I ran 11 films with (11-20) faces that contain aluminium through LAMMPS at the EAM level. The table gives their surface energy and mean nearest-neighbour distance.

\begin{tabular}{lrrrr}
\hline
crystal & crystal structure & film & surface energy (J/m²) & mean nearest-neighbour distance (Å) \\
\hline
AlNiCu2(11-20) & P3m1 & 5.3 Å & 1.6 & 2.51 \\
ZrAl(11-20) & WC type & 9.2 Å & 1.3 & 2.99 \\
Al6Ni(11-20) & R-3m & 4.2 Å & 1.2 & 2.68 \\
AlAg(11-20) & R-3m & 4.4 Å & 1.2 & 2.76 \\
AlNi(11-20) & R-3m & 9.5 Å & 1.7 & 2.47 \\
TiAlCu(11-20) & P3m1 & 6.9 Å & 1.4 & 2.66 \\
MgAl(11-20) & R-3m & 9.1 Å & 0.7 & 2.79 \\
Al(11-20) & hcp & 7.1 Å & 0.8 & 2.64 \\
Al2Ni(11-20) & P-3m1 & 9.7 Å & 1.4 & 2.46 \\
AlCu(11-20) & WC type & 12.4 Å & 1.4 & 2.56 \\
TiAl(11-20) & WC type & 8.5 Å & 1.3 & 2.77 \\
\hline
\end{tabular}

If you sort by mean nearest-neighbour distance, the surface energy mostly drops as you go. A larger mean nearest-neighbour distance tends to mean a lower surface energy. Al(11-20) and ZrAl(11-20) are a counterexample. With 2.99 Å against 2.64 Å, ZrAl(11-20) has the larger mean nearest-neighbour distance. But its surface energy is higher: 1.3 J/m², against 0.8 J/m² for Al(11-20). The mean nearest-neighbour distance is almost equal for TiAlCu(11-20) (2.66 Å) and Al(11-20) (2.64 Å). The surface energy is not. It is 1.4 J/m² for TiAlCu(11-20) and 0.8 J/m² for Al(11-20).